The table lists the electron affinity and ionisation energy of 12 films with (11-20) faces that contain phosphorus, calculated with HSE06@PBE in GPAW 26.7.0. Structural relaxation had been carried out separately, with PBE.

| crystal | crystal structure | film | electron affinity (eV) | ionisation energy (eV) |
|---|---|---|---|---|
| Al2Ga2BiSb2P(11-20) | – | 9 Å, P at the surface | 3.9 | 4.997 |
| Al2GaP3(11-20) | P3m1 | 5.8 Å | 4.9 | 6.082 |
| InBSbP(11-20) | P3m1 | 5.9 Å | 4.4 | 5.172 |
| Al2Ga2SbP2N(11-20) | – | 8 Å, N at the surface | 3.7 | 5.686 |
| GaInP2(11-20) | P3m1 | 4.0 Å | 3.5 | 6.135 |
| B2PN(11-20) | P3m1 | 7.2 Å | 3.4 | 5.281 |
| AlInAsP(11-20) | P3m1 | 8.2 Å | 3.6 | 5.737 |
| GaP(11-20) | wurtzite | 11.6 Å | 3.6 | 5.824 |
| Al5B5P2N8(11-20) | – | 7 Å, P at the surface | 3.3 | 6.062 |
| GaInAsP(11-20) | R3m | 4.1 Å | 3.3 | 5.736 |
| Ga2AsP(11-20) | P3m1 | 5.9 Å | 4.3 | 5.844 |
| AlGa2AsP2(11-20) | P3m1 | 4.0 Å | 3.4 | 6.045 |

Across these crystals, the ionisation energy gives no clear indication of the electron affinity.